Band gaps of crystals that contain cadmium

Calculations with HSEsol in VASP 6.6.1 give the band gaps shown here. The set holds 11 crystals that contain cadmium. The structures were relaxed beforehand with PBEsol, a different method. The formula fixes the mean atomic mass. It is not an output of the calculations.

```
crystal    structure  mean atomic mass (u)  band gap (eV)
HgCdTe2        P-4m2                 142.1           0.56
Cd3SO2         P-3m1                  66.9           0.00
CdTe       rock salt                 120.0           0.00
Cd2TeS          P3m1                  96.1           0.84
ZnCdAsCl       P-6m2                  72.0           0.00
Cd3Te2Se        P3m1                 111.9           1.01
MgCdC2O6         R-3                  25.7           5.62
Cd3TeSe2       P-3m1                 103.8           0.00
Cd4AsPCl2         P1                  78.3           1.04
Cd4SeS3        P-43m                  78.1           1.84
In2CdTe4         I-4                 121.8           1.45
```

No clear link between mean atomic mass and band gap appears here.